Results for crystals that contain oxygen: mean nearest-neighbour distance and degree of spin polarisation near the Fermi level

Below are mean nearest-neighbour distance and degree of spin polarisation near the Fermi level for 8 crystals that contain oxygen. All numbers come from our own PBE calculations in Quantum ESPRESSO 7.5.

| crystal | structure | mean nearest-neighbour distance (Å) | degree of spin polarisation (%) |
|---|---|---|---|
| LaMnO3 | cubic perovskite | 2.11 | 22.8 |
| BaTi3O6 | P4/mmm | 2.09 | 54.3 |
| AlInCuO4 | R3m | 1.96 | 85.3 |
| NbRuPb2O6 | I4/m | 2.15 | 87.4 |
| Mg2CrO4 | I4/mmm | 1.89 | 96.2 |
| Mn3Cu2O5 | R-3m | 2.13 | 98.8 |
| Ba2TaMnO6 | P4/mmm | 2.16 | 99.4 |
| VBO3 | R-3c | 1.52 | 100.0 |

In this table the mean nearest-neighbour distance and the degree of spin polarisation near the Fermi level show no clear relation.